Volume per atom and density of crystals that contain sulfur

For 11 crystals that contain sulfur, the table reports volume per atom and density as obtained from calculations with PET-OMat-S. These calculations were carried out in UPET. The column of mean atomic masses is derived from the formulas, not from the calculations.

```
crystal,volume per atom (Å³),mean atomic mass (u),density (g/cm³)
Fe2CS (Pmc2_1),10.037,39,6.4
CuBiS2 (Pnma),22.371,84,6.2
FeS (I-4m2),16.212,44,4.5
ZnCd2HgSe2S2 (Pm),26.580,89,5.6
RbGaS2 (C2/c),30.518,55,3.0
Zn3SiGe2C3S3 (P31c),15.126,42,4.6
ZrSnS4 (Cmmm),23.683,56,4.0
KYTeS (R3m),30.791,72,3.9
Mg4Te2SeS (Pm),29.359,58,3.3
Zn6Te2SeS3 (P3m1),23.805,69,4.8
FeCo8Se3S5 (I4mm),14.876,54,6.1
```

In most cases, a larger volume per atom goes with a lower density. One exception concerns ZnCd2HgSe2S2 and FeS. Of the two, ZnCd2HgSe2S2 has the larger volume per atom, at 26.580 Å³ compared with 16.212 Å³. Its density of 5.6 g/cm³ is nevertheless higher than the 4.5 g/cm³ found for FeS.

Although the atoms of ZnCd2HgSe2S2 occupy more room than those of FeS, ZnCd2HgSe2S2 is denser. The reason is its mean atomic mass of 89 u, compared with 44 u. Density is this mass divided by the volume per atom. Another exception involves CuBiS2 and Zn3SiGe2C3S3. Here CuBiS2 has a larger volume per atom, 22.371 Å³ versus 15.126 Å³. Its density of 6.2 g/cm³ is still higher than the 4.6 g/cm³ of Zn3SiGe2C3S3. CuBiS2 has the larger volume per atom, yet it is the denser of the two. Its atoms are heavier on average, at 84 u against 42 u for Zn3SiGe2C3S3. This accounts for the difference, since density is mean atomic mass over volume per atom. The volume per atom ranges from 10.037 Å³ for Fe2CS to 30.791 Å³ for KYTeS.